**Distance to the site's neighbours and change in volume per atom of point defects in crystals that contain silver, calculated values**

I computed the distance to the site's neighbours and change in volume per atom for 15 point defects in crystals that contain silver with EAM, using LAMMPS, and collect the results in the following table.

| crystal | crystal structure | defect | mean distance to neighbours (Å) | change in volume (%) |
|---|---|---|---|---|
| Al5Cu2Ag5 | P3m1 | 20% Pb | 3.417 | 9.287 |
| MgAg | P4/mmm | Au-doped, +1.5% biaxial strain in the (001) plane, cell of 32 atoms | 3.129 | -0.205 |
| TiAg | P4/nmm | Ta-doped, cell of 32 atoms | 2.912 | -0.043 |
| Al4Ag3 | I4/mmm | 6.67% Au | 2.872 | -0.165 |
| Ag3Au | P6_3/mmc | Pd-doped, cell of 24 atoms | 2.868 | -0.451 |
| AgAu7 | Fm-3m | Pd-doped, cell of 32 atoms | 2.863 | -0.423 |
| Ag | fcc | 3.7% Pt | 2.859 | -0.924 |
| Al3Ag | Cmmm | Cu-doped, cell of 32 atoms | 2.820 | -0.842 |
| Ag3Pt | Cu3Au type | Ni-doped, cell of 32 atoms | 2.808 | -0.145 |
| CuAgPt | P3m1 | 25% Au | 2.747 | 2.001 |
| Al3Cu4Ag3 | P3m1 | 25% Pt | 2.741 | 0.111 |
| Cu4Ag3Pt | Pmm2 | 12.5% Pd | 2.717 | 1.082 |
| Co2Ag | CdI2 type | 5.56% Au | 2.695 | 1.356 |
| Cu3Ag | P4/mmm | 16.7% Au, −2% biaxial strain in the (001) plane | 2.693 | 3.278 |
| Fe2Co3Ag3 | P4mm | 25% Ni | 2.446 | -0.204 |

Knowing the change in volume per atom of a crystal in this table tells me little about its distance to the site's neighbours. Although Au-doped MgAg and Fe2Co3Ag3 with 25% Ni have nearly equal changes in volume per atom, -0.205 % and -0.204 %, their distances to the site's neighbours of 3.129 Å and 2.446 Å are clearly different. Of the crystals in the table, 5 contain copper. Their mean change in volume per atom is 3.152 %, against -0.205 % for the remaining ones.